Below, the substitution energy and maximum gap near the Fermi level are listed for 8 gallium-doped crystals that contain oxygen. These values were obtained from calculations with PBEsol in VASP 6.6.1.

| crystal | crystal structure | defect | substitution energy (eV) | max. gap near the Fermi level (eV) |
|---|---|---|---|---|
| SiCO4 | C222_1 | Ga-doped, cell of 24 atoms | 0.237 | 5.82 |
| MgZn4CdO6 | Pmm2 | Ga-doped, cell of 24 atoms | −0.672 | 0.41 |
| Si2GeSnO8 | Immm | Ga-doped, cell of 48 atoms | 0.335 | 2.62 |
| HfSn3O8 | P2/m | Ga-doped, cell of 24 atoms | 1.746 | 1.80 |
| La2Ti2O7 | Cmc2_1 | Ga-doped, cell of 44 atoms | 6.077 | 2.66 |
| MgZnO2 | P3m1 | Ga-doped, +3% biaxial strain in the (0001) plane, cell of 36 atoms | −0.078 | 1.59 |
| ZrO2 | P2_1/c | Ga-doped, cell of 24 atoms | 7.691 | 3.48 |
| ScZnInO4 | R3m | Ga-doped, cell of 28 atoms | −0.172 | 1.76 |

The substitution energy ranges from −0.672 eV for Ga-doped MgZn4CdO6 to 7.691 eV for Ga-doped ZrO2. A tendency can be seen for the maximum gap near the Fermi level to be larger where the substitution energy is higher. This does not hold for Ga-doped HfSn3O8 and Ga-doped SiCO4. The substitution energy of Ga-doped HfSn3O8 is higher (1.746 eV against 0.237 eV), but its maximum gap near the Fermi level is smaller, at 1.80 eV against 5.82 eV. Averaged over the 3 crystals that contain zinc, the substitution energy comes to −0.307 eV. The other crystals give a mean of 3.217 eV. Only neutral defects were considered, and their energies were obtained for atoms exchanged with the pure elements.